The table lists the effective hole mass and band gap of 15 crystals that contain caesium. We calculate all values with PBEsol in GPAW.

```
crystal       structure  hole mass (mₑ)  band gap (eV)
Cs2ScInH6         Fm-3m           0.642            1.0
Cs2GaInSe4        I-42m           0.552            1.9
Cs2ZnCdO3            Pc           1.699            0.9
Cs2SiSe3           C2/m           1.444            2.1
Cs5KTe2H2        I4/mmm           0.532            1.9
CsK3S6               Cm           2.664            1.3
CsAlF4            I-4m2           5.029            6.7
Cs2LiScCl6         R-3m           1.627            3.8
Cs3CoBr5         I4/mcm           5.520            0.8
Cs2SnPbBrCl5     P4/mmm           0.095            0.8
CsAu2Br3           Cmcm           1.016            1.3
CsO                Immm           1.509            1.7
CsLiSe           P4/nmm           0.919            2.4
CsSnI2Cl           Pmmm           0.323            1.5
Cs2HgI4            P2_1           0.619            2.0
```

No systematic connection between band gap and effective hole mass appears in these data.

Calculations of this kind leave open whether each of these crystals can be synthesised. Some of them exist only as computed structures.